Listed here are 12 crystals of two elements together with their formation energies, as calculated in GPAW at the r2SCAN+D3(BJ) level. No calculation is needed for the mean atomic mass, which is determined by the formula.

```
crystal  structure  mean atomic mass (u)  formation energy (eV/atom)
VF4         P2_1/c                    25                      −3.043
TaS2      P6_3/mmc                    82                      −1.286
AlAs      wurtzite                    51                      −0.599
MnS2           P-1                    40                      −0.594
Ga2S5         C2/m                    43                      −0.515
BiSe         P-3m1                   144                      −0.359
AsS           C2/c                    53                      −0.213
CuI      rock salt                    95                      −0.147
MoN      rock salt                    55                      −0.136
AsS       wurtzite                    53                       0.395
GeC           Imm2                    42                       0.816
GeC       P6_3/mmc                    42                       0.844
```

The formation energy is highest for GeC (P6_3/mmc), at 0.844 eV/atom, and lowest for VF4, at −3.043 eV/atom. Knowing the formation energy of a crystal in this set gives little indication of its mean atomic mass.